Calculated formation energy and mean nearest-neighbour distance of crystals that contain gallium

The table below gives the calculated formation energy and mean nearest-neighbour distance of 9 crystals that contain gallium, obtained with r2SCAN in VASP.

```json
[
  {"crystal": "GaIrRe6", "structure": "P4/nmm", "formation energy (eV/atom)": 0.068, "mean nearest-neighbour distance (Å)": 2.67},
  {"crystal": "Ga5InSb6", "structure": "P3m1", "formation energy (eV/atom)": -0.218, "mean nearest-neighbour distance (Å)": 2.67},
  {"crystal": "Ga2SeS2", "structure": "Imm2", "formation energy (eV/atom)": -0.767, "mean nearest-neighbour distance (Å)": 2.33},
  {"crystal": "GaInS3", "structure": "Cc", "formation energy (eV/atom)": -0.768, "mean nearest-neighbour distance (Å)": 2.29},
  {"crystal": "GaB2N3", "structure": "Imm2", "formation energy (eV/atom)": -0.904, "mean nearest-neighbour distance (Å)": 1.62},
  {"crystal": "LiGaSe2", "structure": "I-42d", "formation energy (eV/atom)": -1.067, "mean nearest-neighbour distance (Å)": 2.45},
  {"crystal": "Al5GaN6", "structure": "P4/mmm", "formation energy (eV/atom)": -1.290, "mean nearest-neighbour distance (Å)": 2.01},
  {"crystal": "Sc3GaN4", "structure": "P-6m2", "formation energy (eV/atom)": -1.619, "mean nearest-neighbour distance (Å)": 2.11},
  {"crystal": "Sc3GaO6", "structure": "R3", "formation energy (eV/atom)": -3.391, "mean nearest-neighbour distance (Å)": 2.02}
]
```

Of these crystals, GaIrRe6 has the highest formation energy, at 0.068 eV/atom, whilst Sc3GaO6 has the lowest formation energy, at -3.391 eV/atom. The formation energy generally follows the mean nearest-neighbour distance: where one is larger, the other is usually higher. Not every pair fits. Sc3GaN4 has a mean nearest-neighbour distance of 2.11 Å and GaB2N3 one of 1.62 Å, yet the formation energy of Sc3GaN4 (-1.619 eV/atom) is lower than that of GaB2N3 (-0.904 eV/atom). For Al5GaN6 and Sc3GaO6 the mean nearest-neighbour distance is almost equal (2.01 Å, 2.02 Å), whereas the formation energy is -1.290 eV/atom for one and -3.391 eV/atom for the other.